## Band gap, formation energy and volume per atom computed for crystals of space group P3m1 that contain sulfur

What follows is a table of band gap, formation energy and volume per atom for 9 crystals of space group P3m1 that contain sulfur, computed with LDA in GPAW 26.7.0.

\begin{tabular}{lrrr}
\hline
crystal & band gap (eV) & formation energy (eV/atom) & volume per atom (Å³) \\
\hline
Cd4TeSeS2 & 0.0 & -0.5397 & 26.6 \\
MgSnPbS3 & 0.0 & -0.8550 & 21.7 \\
Sn3TeSeS & 0.0 & -0.3989 & 26.1 \\
Pb3TeSeS & 0.2 & -0.4858 & 28.0 \\
Ge3TeSeS & 0.3 & -0.2191 & 21.7 \\
Ga4TeSeS2 & 0.3 & -0.5296 & 23.5 \\
LuCuS2 & 1.1 & -1.4904 & 18.1 \\
Mg3ZnS4 & 2.7 & -1.3533 & 21.0 \\
ZnBeS2 & 2.9 & -1.0102 & 16.2 \\
\hline
\end{tabular}

The volume per atom is largest for Pb3TeSeS (28.0 Å³) and smallest for ZnBeS2 (16.2 Å³). There is a tendency for a larger volume per atom to go with a smaller band gap. It is a tendency, not a strict rule. The tendency does not hold for Pb3TeSeS and MgSnPbS3. Although Pb3TeSeS has a larger volume per atom (28.0 Å³ against 21.7 Å³), its band gap (0.2 eV) is larger than that of MgSnPbS3 (0.0 eV). Look at Ge3TeSeS 21.7 Å³, Sn3TeSeS 26.1 Å³, Pb3TeSeS 28.0 Å³, where just one element goes down the periodic table within its group. The volume per atom increases throughout.

LDA usually gives volumes slightly smaller than measured ones, and so densities slightly too high.